# Crystals that contain manganese: net spin moments per atom

HSE06 calculations in the unnamed code give the net spin moments per atom of the 14 crystals that contain manganese listed here. All structures had first been relaxed, using PBE. Mean atomic masses are taken from the formulas, not from the calculations.

| crystal | structure | mean atomic mass (u) | net moment per atom (μB) |
|---|---|---|---|
| MnIn2O4 | spinel | 50 | 0.00 |
| Mn2PBr | Cm | 55 | 0.00 |
| MnS2 | Fd-3m | 40 | 1.00 |
| MnTe2 | Fd-3m | 103 | 1.02 |
| Mn2GeO4 | spinel | 35 | 1.43 |
| CsMnAs2Te7 | C2 | 112 | 0.28 |
| Mn2TeSe | P3m1 | 79 | 2.50 |
| LaMn2Ir2As12 | C2/m | 90 | 0.06 |
| MnPbSe2 | I4_1/amd | 105 | 0.00 |
| MnSe | NiAs type | 67 | 0.00 |
| Mn2FeO3 | P-3m1 | 36 | 0.00 |
| MnZn5O6 | Cm | 40 | 0.42 |
| BaMnBiAs | I4/mmm | 119 | 0.00 |
| MnCu2SnS4 | I-42m | 54 | 0.62 |

For MnTe2, mean atomic mass 103 u and net spin moment per atom 1.02 μB, for MnPbSe2, 105 u and 0.00 μB: close in mean atomic mass, clearly apart in net spin moment per atom. No clear link between mean atomic mass and net spin moment per atom appears in these data.